**Computed density, minimum direct gap and effective electron mass across crystals of four elements**

Here are 6 crystals of four elements with their density, minimum direct gap and effective electron mass. Every value was computed with PBEsol, and the runs were done in VASP.

| crystal | structure | density (g/cm³) | minimum direct gap (eV) | electron mass (mₑ) |
|---|---|---|---|---|
| Al3B2As3P2 | Imm2 | 3.59 | 0.32 | 0.3 |
| CaCdSn2P4 | I-4 | 3.98 | 0.76 | 0.1 |
| CsRbPbCl6 | F-43m | 3.87 | 1.24 | 0.4 |
| TaV2PO10 | P4 | 4.75 | 1.46 | 5.7 |
| Sc3Al3Ga2N8 | Cmm2 | 4.02 | 2.59 | 0.5 |
| MgSc2HfO6 | Imm2 | 5.48 | 3.01 | 0.8 |

At the top of the range, the density of MgSc2HfO6 is highest, at 5.48 g/cm³. At the bottom sits Al3B2As3P2, with 3.59 g/cm³. There is a general tendency for a larger minimum direct gap to come with a higher density, with some exceptions. An exception to this trend shows up with CaCdSn2P4 and CsRbPbCl6. Although CaCdSn2P4 has the higher density of the two (3.98 g/cm³ against 3.87 g/cm³), its minimum direct gap is smaller, at 0.76 eV against 1.24 eV.